**Calculated density of states near the Fermi level and lattice parameter a, crystals of the NiAs type**

I computed density of states near the Fermi level and lattice parameter a for 6 crystals of the NiAs type with rVV10, using VASP. The results are in the table. The mean atomic mass follows from the formula alone.

```json
[
  {"crystal": "PdSn", "mean atomic mass (u)": 112.6, "DOS within 0.2 eV of the Fermi level (states/eV per atom)": 0.539, "a (Å)": 4.1676},
  {"crystal": "GeSe", "mean atomic mass (u)": 75.8, "DOS within 0.2 eV of the Fermi level (states/eV per atom)": 0.109, "a (Å)": 3.9913},
  {"crystal": "TiSn", "mean atomic mass (u)": 83.3, "DOS within 0.2 eV of the Fermi level (states/eV per atom)": 0.646, "a (Å)": 3.9613},
  {"crystal": "CoSn", "mean atomic mass (u)": 88.8, "DOS within 0.2 eV of the Fermi level (states/eV per atom)": 1.021, "a (Å)": 3.9137},
  {"crystal": "GeS", "mean atomic mass (u)": 52.3, "DOS within 0.2 eV of the Fermi level (states/eV per atom)": 0.082, "a (Å)": 3.8201},
  {"crystal": "NbN", "mean atomic mass (u)": 53.5, "DOS within 0.2 eV of the Fermi level (states/eV per atom)": 0.205, "a (Å)": 3.0035}
]
```

Of all entries, PdSn has the largest lattice parameter a (4.1676 Å) and NbN the smallest (3.0035 Å). The mean atomic mass and the lattice parameter a tend to rise together in this table. CoSn and GeSe go against this. CoSn has the higher mean atomic mass (88.8 u against 75.8 u), yet its lattice parameter a is smaller: 3.9137 Å against 3.9913 Å. The 3 crystals that contain tin have a mean lattice parameter a of 4.0142 Å. The others average 3.6050 Å.